With vdW-DF-cx in Quantum ESPRESSO, we calculate the band gaps of 10 crystals that contain lanthanum and list them below. The calculations start from crystal structures that r2SCAN has already relaxed. The mean atomic mass does not come from the calculations. It follows from the formula.

| crystal | structure | band gap (eV) | mean atomic mass (u) |
|---|---|---|---|
| La3Tl | Cu3Au type | 0.00 | 155.3 |
| LaYSb2 | P4/mmm | 0.00 | 117.8 |
| LaScB2Te6 | R-3 | 0.78 | 97.1 |
| LaYP2 | P4/mmm | 0.00 | 72.4 |
| LaSCl | P4/nmm | 2.68 | 68.8 |
| LaTaO4 | P2/c | 3.96 | 64.0 |
| LaYN2 | P4/mmm | 0.00 | 64.0 |
| LaClO | P4/nmm | 3.98 | 63.5 |
| LaScB2S6 | R-3 | 1.92 | 39.8 |
| LaScAl2O6 | Imm2 | 3.69 | 33.4 |

- On average, the band gap is 3.88 eV for the 3 crystals that contain oxygen and 0.77 eV for the others.
- On the whole, the crystals with the larger band gap have the lower mean atomic mass.
- The tendency fails for LaScB2Te6 against LaYN2: the band gap of LaScB2Te6 is larger (0.78 eV versus 0.00 eV), and still its mean atomic mass is higher (97.1 u versus 64.0 u).